Crystals of space group P4/mmm: longitudinal speed of sound, maximum zone-centre phonon frequency without LO shift and transverse speed of sound

We calculated the longitudinal speed of sound, maximum zone-centre phonon frequency without LO shift and transverse speed of sound of 9 crystals of space group P4/mmm with PET-OMat-S, using UPET, and collected the results in the table below. Mean atomic masses were taken from the formulas rather than calculated.

| crystal | longitudinal speed of sound (km/s) | mean atomic mass (u) | max. phonon at Γ, no LO shift (cm⁻¹) | transverse speed of sound (km/s) |
|---|---|---|---|---|
| TiTaW2 | 4.1 | 149.1 | 246.79 | 1.58 |
| Sc2Ga8Cu | 4.3 | 64.7 | 233.37 | 2.23 |
| LaGa5Fe | 4.5 | 77.6 | 233.27 | 2.72 |
| Al2PtIr | 4.8 | 110.3 | 376.84 | 2.41 |
| Mn9Ni2Pt | 5.4 | 67.2 | 252.69 | 3.19 |
| Ti3Rh2Mo | 5.5 | 74.2 | 295.93 | 2.54 |
| K3TaBi2O9 | 5.7 | 57.3 | 672.13 | 3.52 |
| Al4CuRu | 6.2 | 45.4 | 381.69 | 3.36 |
| Ti2TaAl12Mo | 7.0 | 43.5 | 359.76 | 4.22 |

Crystals with a higher longitudinal speed of sound tend to have a higher transverse speed of sound as well. The tendency does not hold for Al2PtIr and LaGa5Fe. With 4.8 km/s, Al2PtIr has a higher longitudinal speed of sound than LaGa5Fe (4.5 km/s), while its transverse speed of sound, 2.41 km/s, is lower than that of LaGa5Fe (2.72 km/s). Crystals that contain aluminium (3 of them) average 6.0 km/s in longitudinal speed of sound, against 4.9 km/s for the remainder. The range of longitudinal speed of sound runs from 4.1 km/s for TiTaW2 up to 7.0 km/s for Ti2TaAl12Mo.